Calculations with PBE in SIESTA gave the mean nearest-neighbour distance and density of states near the Fermi level of 17 films with (110) faces that contain nickel, which are collected in the table below.

\begin{tabular}{lrrrr}
\hline
crystal & crystal structure & film & mean nearest-neighbour distance (Å) & DOS within 0.2 eV of the Fermi level (states/eV per atom) \\
\hline
CoNiPt2Si4(110) & – & 9 Å, Co at the surface & 2.34 & 0.424 \\
Zn2NiCu(110) & P4/mmm & 5.8 Å & 2.48 & 0.520 \\
NiPt2IrSi4(110) & – & 9 Å, Ir at the surface & 2.36 & 0.339 \\
NiRuGe2(110) & P4/mmm & 6.4 Å & 2.55 & 0.694 \\
Ni2AuSn(110) & Heusler & 8.8 Å & 2.65 & 0.687 \\
NiPtSi2(110) & – & 9 Å, Ni at the surface & 2.35 & 0.213 \\
NiPt2RuSi4(110) & – & 9 Å, Ru at the surface & 2.36 & 0.372 \\
MnNiSb(110) & half-Heusler & 10.4 Å & 2.51 & 0.378 \\
Ni2SiGe(110) & Pmm2 & 6.9 Å & 2.36 & 0.377 \\
Fe2CoNi(110) & P4/mmm & 8.1 Å & 2.41 & 0.738 \\
AlNi(110) & – & 8 Å, Al at the surface & 2.45 & 0.524 \\
NiRu(110) & P4/mmm & 5.5 Å & 2.54 & 1.722 \\
In2Ni3Bi2(110) & C2/m & 7.9 Å & 2.60 & 0.649 \\
AlNi2Ge(110) & – & 8 Å, Ge at the surface & 2.47 & 0.588 \\
NiSi(110) & Pnma & 8.4 Å & 2.25 & 0.349 \\
NiIrRu2(110) & – & 8 Å, Ni at the surface & 2.54 & 1.476 \\
Ni(110) & fcc & 9.9 Å & 2.42 & 1.787 \\
\hline
\end{tabular}

Of the crystals in the table, Ni(110) had the highest density of states near the Fermi level, at 1.787 states/eV per atom, and NiPtSi2(110) the lowest, at 0.213 states/eV per atom. The mean nearest-neighbour distance and the density of states near the Fermi level generally rose together: a larger mean nearest-neighbour distance mostly went with a higher density of states near the Fermi level. Compared with Ni(110), In2Ni3Bi2(110) had a larger mean nearest-neighbour distance, 2.60 Å against 2.42 Å, and yet a lower density of states near the Fermi level, 0.649 states/eV per atom against 1.787 states/eV per atom, contrary to the tendency. For NiRuGe2(110) and NiRu(110), the mean nearest-neighbour distance was close (2.55 Å and 2.54 Å), whereas the density of states near the Fermi level was not: 0.694 states/eV per atom for NiRuGe2(110) and 1.722 states/eV per atom for NiRu(110). Splitting the table gave a mean density of states near the Fermi level of 0.346 states/eV per atom for the 6 crystals that contain silicon and of 0.888 states/eV per atom for the others.